Listed below are 10 crystals of three elements together with their minimum direct gap and elastic constant C44. These quantities were computed at the PBEsol level, and the unnamed code was used for all calculations.

| crystal | structure | minimum direct gap (eV) | C44 (GPa) |
|---|---|---|---|
| LuCuO2 | R-3m | 2.666 | 15 |
| ZrCdO3 | R3c | 2.616 | 69 |
| HfSnO4 | P-42_1m | 2.566 | 96 |
| Ti2Si3C5 | P3m1 | 1.195 | 56 |
| MgZn4O5 | I-4 | 1.117 | 66 |
| Sc4AlN5 | I4/m | 1.071 | 176 |
| MgZn5O6 | P3m1 | 0.953 | 38 |
| AlBP2 | P-4m2 | 0.591 | 87 |
| ScAuC | P6_3mc | 0.490 | 77 |
| Lu2GeTe | I-42d | 0.333 | 3 |

Within this set, the minimum direct gap and the elastic constant C44 appear to be unrelated. Among the crystals considered, Sc4AlN5 has the highest elastic constant C44, at 176 GPa, while the lowest elastic constant C44, 3 GPa, is obtained for Lu2GeTe.